Results for sheets that contain germanium: minimum direct gap and mean nearest-neighbour distance

For 8 sheets that contain germanium, the minimum direct gap and mean nearest-neighbour distance were calculated with r2SCAN+D3(BJ), using the unnamed code, and are collected in the following table.

```
crystal            form  minimum direct gap (eV)  mean nearest-neighbour distance (Å)
GeAsSe     single layer                      2.3                                2.389
Ge3As2P    single layer                      2.0                                2.388
GeSnS4         3 layers                      1.8                                2.260
GeSbTe3    single layer                      1.4                                2.653
InGeTe3    single layer                      1.3                                2.629
GeBiTe3        3 layers                      0.9                                2.668
GeSn2Se5S      3 layers                      0.7                                2.587
TiGeTe6        2 layers                      0.5                                2.782
```

A tendency can be seen for the minimum direct gap to be smaller where the mean nearest-neighbour distance is larger. An exception is seen with GeAsSe and GeSnS4: GeAsSe has the larger mean nearest-neighbour distance (2.389 Å against 2.260 Å), yet its minimum direct gap (2.3 eV) is larger than that of GeSnS4 (1.8 eV). A further exception is found for GeSbTe3 and GeSn2Se5S: GeSbTe3 has the larger mean nearest-neighbour distance (2.653 Å against 2.587 Å), yet its minimum direct gap is larger than that of GeSn2Se5S (1.4 eV against 0.7 eV). The largest mean nearest-neighbour distance in the table is found for TiGeTe6 (2.782 Å), and the smallest for GeSnS4 (2.260 Å).